Computed formation energy and Poisson's ratio across crystals that contain boron

Below are 10 crystals that contain boron with their formation energy and Poisson's ratio. All values were calculated with PBEsol using Quantum ESPRESSO.

| crystal | structure | formation energy (eV/atom) | Poisson's ratio |
|---|---|---|---|
| Sc2ZrB6 | R-3m | −0.958 | 0.120 |
| ScBSe3 | R-3c | −0.765 | 0.308 |
| Zr2AlB6 | R-3m | −0.688 | 0.171 |
| Ti3PbB | Pm-3m | −0.386 | 0.242 |
| AlBSbN | R3m | −0.231 | 0.284 |
| InBPN | P3m1 | −0.210 | 0.264 |
| GaB2P3 | P3m1 | −0.198 | 0.223 |
| MgB2 | P6/mmm | −0.133 | 0.178 |
| GaInBP3 | P3m1 | −0.027 | 0.273 |
| B4C3 | R-3m | 0.224 | 0.251 |

Of all the entries, B4C3 has the highest formation energy, at 0.224 eV/atom. The lowest formation energy, −0.958 eV/atom, is found for Sc2ZrB6. The data show no evident relation between the Poisson's ratio and the formation energy.